Take 11 tellurium-doped crystals. Their change in volume per atom and distance to the site's neighbours, as listed below, were obtained from LDA calculations in VASP 6.6.1.

\begin{tabular}{lrrrr}
\hline
crystal & crystal structure & defect & change in volume (\%) & mean distance to neighbours (Å) \\
\hline
Al3As2P & Imm2 & Te-doped, cell of 30 atoms & 1.920 & 2.671 \\
CdSe & zinc blende & Te-doped, cell of 32 atoms & 1.212 & 2.748 \\
Pb3SeS2 & P-3m1 & Te-doped, cell of 24 atoms & 1.257 & 3.105 \\
AlGaPN & P3m1 & Te-doped, −1\% biaxial strain in the (0001) plane, cell of 32 atoms & 1.934 & 2.556 \\
Al3Ga3As5P & P3m1 & Te-doped, cell of 48 atoms & 1.377 & 2.650 \\
In6As5P & C222 & Te-doped, cell of 24 atoms & 3.065 & 2.853 \\
K2PtBr6 & Fm-3m & Te-doped, cell of 36 atoms & -0.521 & 2.697 \\
B3SbAs2 & P3m1 & Te-doped, cell of 24 atoms & 2.321 & 2.249 \\
CaCuAs & P6\_3/mmc & Te-doped, cell of 24 atoms & 2.524 & 2.508 \\
Ga3As2P & P3m1 & Te-doped, cell of 36 atoms & 2.696 & 2.655 \\
AlGaSbAs & P3m1 & Te-doped, −2\% biaxial strain in the (0001) plane, cell of 36 atoms & 0.663 & 2.650 \\
\hline
\end{tabular}

The distance to the site's neighbours and the change in volume per atom do not track each other here. Knowing one tells you little about the other. Take Te-doped Ga3As2P and Te-doped AlGaSbAs. The distance to the site's neighbours barely differs, 2.655 Å versus 2.650 Å. The change in volume per atom does differ, 2.696 % versus 0.663 %. In the table, Te-doped In6As5P has the largest change in volume per atom. That value is 3.065 %. At the other end sits Te-doped K2PtBr6, with −0.521 %.